We calculated the formation energy and lattice parameter a of 14 crystals of space group R3 that contain sulfur using PBE+D3(BJ) as implemented in GPAW, and the results are collected in the following table.

| crystal | formation energy (eV/atom) | a (Å) |
|---|---|---|
| ZrHfTiS6 | -1.59 | 6.13 |
| Hf3TeS5 | -1.54 | 6.33 |
| Zr2TiSe3S3 | -1.43 | 6.24 |
| Li3SI | -1.41 | 6.56 |
| TaNbH2S6 | -0.56 | 5.77 |
| Sn3SeS5 | -0.52 | 6.39 |
| TaVH2S6 | -0.49 | 5.66 |
| Pt3SeS5 | -0.44 | 6.26 |
| Sn3Se4S2 | -0.43 | 6.54 |
| Sn3Se5S | -0.40 | 6.59 |
| Pt3Se4S2 | -0.39 | 6.42 |
| Pt3Se5S | -0.38 | 6.48 |
| TaSbH2S6 | -0.23 | 5.90 |
| TaBiH2S6 | -0.20 | 6.12 |

- Among the crystals in the table, Sn3Se5S has the largest lattice parameter a (6.59 Å), whereas TaVH2S6 has the smallest (5.66 Å).
- The data do not reveal a clear dependence of the formation energy on the lattice parameter a.
- The 4 crystals that contain tantalum have a mean lattice parameter a of 5.86 Å, while the remaining ones average 6.39 Å.
- ZrHfTiS6 and TaBiH2S6 are almost equal in lattice parameter a, at 6.13 Å and 6.12 Å, but their formation energies of -1.59 eV/atom and -0.20 eV/atom are clearly distinct.